## Crystals of space group Fm-3m: calculated shear modulus, minimum optical phonon frequency, maximum zone-centre phonon frequency without LO shift and elastic constant C11

Using PET-OMat-S in UPET, we calculate the shear modulus, minimum optical phonon frequency, maximum zone-centre phonon frequency without LO shift and elastic constant C11 for each of 8 crystals of space group Fm-3m. The table shows the values.

```
crystal    shear modulus (GPa)  min. optical phonon at Γ (cm⁻¹)  max. phonon at Γ, no LO shift (cm⁻¹)  C11 (GPa)
Li3Ag                     7.57                              162                                352.83         27
Ba2TaRuO6                79.43                              118                                738.44        275
Pd7Sb                    37.89                               34                                210.85        175
Sr2TaGaO6                86.68                             −102                                832.58        261
Sr2NiWS6                 12.02                             −135                                431.09         78
Nd2AlFeO6               114.98                             −217                                830.35        346
CaRu2GeO6                41.56                             −281                                724.06        238
SrFeRu2O6                45.65                             −305                                713.88        234
```

Of all entries, Nd2AlFeO6 shows the highest shear modulus (114.98 GPa) and Li3Ag the lowest shear modulus (7.57 GPa). In most cases, a higher shear modulus goes with a higher elastic constant C11.

Sr2TaGaO6 and Ba2TaRuO6 go against this tendency: Sr2TaGaO6 has the higher shear modulus (86.68 GPa against 79.43 GPa), yet its elastic constant C11 is lower, 261 GPa against 275 GPa. Averaged over the 5 crystals that contain oxygen, the shear modulus is 73.66 GPa, against 19.16 GPa for the remaining crystals.

In the phonon table, a negative frequency marks an imaginary mode. Such a mode shows that the structure is not stable in this form.